For 8 crystals that contain phosphorus we calculated the effective electron mass and band gap with revTPSS in VASP, and the results are gathered in the table below. The geometries were taken from an earlier relaxation with PBEsol. The mean atomic mass is included for reference and is fixed by the formula, not by any calculation.

```
crystal            electron mass (mₑ)  band gap (eV)  mean atomic mass (u)
SrSnPCl (R3m)                    0.44          1.236                    68
AlGa2SbP2 (I-4m2)                0.12          0.589                    58
Al2InAsP2 (P3m1)                 0.33          0.735                    51
Al3In2AsP4 (R3m)                 0.34          1.352                    51
AlGa2P2N (I-4m2)                 0.16          0.681                    40
Al2AsP (R3m)                     0.31          1.374                    40
Al2AsPO8 (I-4)                   0.72          4.999                    24
P3N5 (Imm2)                      0.80          2.771                    20
```

- Sorting the table by effective electron mass shows the band gap mostly rising with it, so crystals with a larger effective electron mass usually have a larger band gap.
- The tendency does not hold for SrSnPCl and Al2AsP. Although the effective electron mass of SrSnPCl is larger (0.44 mₑ against 0.31 mₑ), its band gap is smaller than that of Al2AsP (1.236 eV against 1.374 eV).
- P3N5 shows the largest effective electron mass in this set, 0.80 mₑ, and AlGa2SbP2 the smallest, 0.12 mₑ.